**Volume per atom and bulk modulus of crystals of four elements**

For 14 crystals of four elements, volume per atom and bulk modulus were calculated with PET-OMat-S+D3(BJ), using UPET 0.3.1. The results are collected below.

| crystal | structure | volume per atom (Å³) | bulk modulus (GPa) |
|---|---|---|---|
| SrCaTi2O6 | Fm-3m | 11.8 | 177.97 |
| Al2Ga3InN6 | Cm | 11.8 | 173.28 |
| Na2SbNO6 | R32 | 14.5 | 24.99 |
| Ti3SnN4Cl4 | Cmm2 | 17.2 | 45.04 |
| InBAsP | R3m | 19.3 | 76.92 |
| Al3Ga2InP6 | Cm | 21.0 | 81.47 |
| HfSn2Se5S | Cm | 25.0 | 35.56 |
| MgCd5SeS5 | Cm | 25.3 | 56.92 |
| Al3GaTe2Se2 | P3m1 | 27.3 | 27.48 |
| Cd6TeSe2S3 | P31m | 27.8 | 51.69 |
| Sb4S4I3Br | Pm | 28.2 | 21.79 |
| Mg3Zn3Te5Se | P31m | 29.5 | 42.91 |
| BaSr2AsP | P4mm | 40.1 | 23.34 |
| Cs6ZnSnTe6 | Cm | 47.9 | 11.55 |

In general, the volume per atom decreases as the bulk modulus increases, though not in every case. MgCd5SeS5 and Na2SbNO6 go against this. MgCd5SeS5 has the higher bulk modulus (56.92 GPa against 24.99 GPa), yet its volume per atom, 25.3 Å³, is larger than that of Na2SbNO6, 14.5 Å³.